### Calculated change in volume per atom and gap between filled and empty levels of gold-doped crystals that contain oxygen

This page gives calculated change in volume per atom and gap between filled and empty levels for 7 gold-doped crystals that contain oxygen. The calculations were done in the unnamed code at the r2SCAN level.

| crystal | crystal structure | defect | change in volume (%) | gap between filled and empty levels (eV) |
|---|---|---|---|---|
| MnNiHO3 | Cmc2_1 | Au-doped, cell of 24 atoms | 2.85 | 1.361 |
| SiO2 | rutile | Au-doped, cell of 48 atoms | 3.64 | 0.996 |
| Ta2O5 | C2/c | Au-doped, cell of 42 atoms | -0.59 | 1.648 |
| GeO2 | P4_2/mnm | Au-doped, cell of 24 atoms | 4.83 | 0.000 |
| Ti2MnNiO6 | R3 | Au-doped, cell of 40 atoms | 1.61 | 0.000 |
| ZnSiO3 | R-3 | Au-doped, cell of 40 atoms | 2.72 | 0.000 |
| Bi2SeO2 | I4/mmm | Au-doped, cell of 25 atoms | 6.29 | 0.900 |

Au-doped Bi2SeO2 comes out with the largest change in volume per atom, at 6.29 %, while Au-doped Ta2O5 has the smallest change in volume per atom, at -0.59 %. We see no clear connection between the change in volume per atom and the gap between filled and empty levels here.